The calculations covered 10 crystals of four elements. They were done in the unnamed plane-wave code with r2SCAN+D3(BJ). The table records the minimum optical phonon frequency and density for each.

| crystal | structure | min. optical phonon at Γ (cm⁻¹) | density (g/cm³) |
|---|---|---|---|
| TaNbIn2O8 | P2 | 116 | 7.28 |
| SrBiAsO6 | P312 | 108 | 6.13 |
| SiGeSnN4 | P2_1/m | 91 | 5.08 |
| Ti2AlCuO6 | R3 | 90 | 4.84 |
| La2MgSiO6 | R-3 | 42 | 6.47 |
| CuCSN | P6_3mc | 24 | 3.04 |
| ScBiS2O | P4/nmm | −30 | 5.58 |
| KHf2BiO6 | C2/m | −47 | 6.49 |
| KSn2BiO6 | C2/m | −61 | 5.42 |
| KLaHf2O6 | I-42m | −82 | 7.75 |

In these crystals, the density did not follow the minimum optical phonon frequency in any clear way. The mean minimum optical phonon frequency was −63 cm⁻¹ for the 3 crystals that contain potassium. It was 63 cm⁻¹ for all other crystals. We read the negative entries in the table as imaginary frequencies. Where they appeared, the structure was not stable in this form.